### Net spin moments per atom of crystals that contain strontium

The values below are calculated with HSEsol in the unnamed code and cover the net spin moments per atom of 12 crystals that contain strontium. We use crystal structures that were previously relaxed with PBEsol. The mean atomic mass follows from the formula alone and is not a result of the calculations.

```
crystal     structure  mean atomic mass (u)  net moment per atom (μB)
SrEu             Cmmm                 119.8                     0.000
BaSrVSbO6          Pm                  49.4                     0.080
Sr2VSbO6         Amm2                  44.4                     0.080
Sr3Ti2RuO9      P-3m1                  40.2                     0.133
Sr2RuSnO6        I4/m                  49.1                     0.200
Sr2HfRuO6        I4/m                  55.1                     0.200
Sr2AlFeO6      P4/mmm                  35.4                     0.340
SrRuO3           Imma                  47.3                     0.400
SrCaRu2O6       I-42m                  42.6                     0.400
Sr3Fe2O5         Immm                  45.5                     0.800
SrFeTeO          Cmcm                  71.8                     1.000
SrMnTeO          Cmcm                  71.5                     1.061
```

The mean atomic mass and the net spin moment per atom show no clear relation in this table. SrMnTeO has the largest net spin moment per atom in the table (1.061 μB), and SrEu has the smallest net spin moment per atom (0.000 μB).